**Computed volume per atom, transverse speed of sound and shear modulus for crystals with the zinc-blende structure**

Using VASP 6.6.1, AM05 calculations were carried out for 12 crystals with the zinc-blende structure. The table holds their calculated volume per atom, transverse speed of sound and shear modulus.

```
crystal  volume per atom (Å³)  transverse speed of sound (km/s)  shear modulus (GPa)
SiC                    10.331                             7.584                185.3
AlN                    10.484                             6.066                119.5
BeS                    14.254                             5.252                 66.0
BAs                    13.612                             4.961                128.7
BSb                    17.906                             3.752                 86.5
SnC                    15.927                             3.582                 86.6
ZnS                    19.402                             2.905                 35.2
ZnO                    11.907                             2.673                 40.5
GeSn                   28.938                             2.379                 30.7
GaSb                   28.746                             2.360                 30.8
CdSe                   28.546                             1.696                 16.2
CdTe                   34.660                             1.585                 14.4
```

The highest transverse speed of sound in the table belonged to SiC (7.584 km/s), the lowest to CdTe (1.585 km/s). Crystals with a higher shear modulus mostly had a higher transverse speed of sound as well. Against this, SnC had a higher shear modulus than BeS (86.6 GPa and 66.0 GPa), while its transverse speed of sound was lower (3.582 km/s and 5.252 km/s).